Computed Young's modulus, mean nearest-neighbour distance and Poisson's ratio of crystals that contain titanium

We calculated the Young's modulus, mean nearest-neighbour distance and Poisson's ratio of 7 crystals that contain titanium with PBEsol in the unnamed plane-wave code, and the table collects the results.

\begin{tabular}{lrrr}
\hline
crystal & Young's modulus (GPa) & mean nearest-neighbour distance (Å) & Poisson's ratio \\
\hline
TiSF2 (P4/mmm) & 137 & 2.03 & 0.2773 \\
Ti3NbC4 (Pm-3m) & 487 & 2.17 & 0.2137 \\
Ti2PtSi2 (P4/mbm) & 265 & 2.44 & 0.2581 \\
Ti3Al2Mo3 (R32) & 162 & 2.55 & 0.3416 \\
Zr4Ti4Cu3Ag (I4mm) & 110 & 2.73 & 0.3470 \\
HfTiPb2N4 (Cm) & 94 & 2.03 & 0.3093 \\
TiZn2 (cubic Laves) & 182 & 2.63 & 0.2504 \\
\hline
\end{tabular}

The Poisson's ratio and the Young's modulus tend to move in opposite directions: a higher Poisson's ratio usually means a lower Young's modulus. Ti2PtSi2 and TiZn2 go against this tendency: Ti2PtSi2 has the higher Poisson's ratio (0.2581 against 0.2504), yet its Young's modulus, 265 GPa, is higher than that of TiZn2, 182 GPa.